Calculated with PET-OMat-S+D3(BJ) in UPET, the mean nearest-neighbour distance and density of 7 crystals that contain hafnium are set out below. Mean atomic masses are taken from the formulae and do not come from the calculations.

| crystal | structure | mean atomic mass (u) | mean nearest-neighbour distance (Å) | density (g/cm³) |
|---|---|---|---|---|
| HfO2 | P4_2/nmc | 70 | 2.0589 | 10.6 |
| ZrHf3S8 | P-3m1 | 74 | 2.5389 | 5.7 |
| HfAl2MoO8 | Cm | 38 | 1.8322 | 5.3 |
| HfBrN | R-3m | 91 | 2.3702 | 8.3 |
| ZrHfS4 | P-3m1 | 66 | 2.5473 | 5.1 |
| HfSi5N8 | I-4 | 31 | 1.7562 | 4.9 |
| MgHf2ZnO6 | R3 | 54 | 2.0270 | 7.8 |

On the whole, a higher density goes with a higher mean atomic mass. HfO2 is an exception: its density is higher than that of ZrHf3S8 (10.6 g/cm³ against 5.7 g/cm³), yet its mean atomic mass is lower (70 u against 74 u). The atoms of ZrHf3S8 are heavier than those of HfO2, yet ZrHf3S8 is less dense. The explanation is the volume per atom, 21.58 Å³ for ZrHf3S8 against 11.03 Å³ for HfO2, since density is the mean atomic mass divided by that volume. The mean density is 7.9 g/cm³ for the 3 crystals that contain oxygen and 6.0 g/cm³ for the remainder. The highest density in the table belongs to HfO2, at 10.6 g/cm³, and the lowest to HfSi5N8, at 4.9 g/cm³.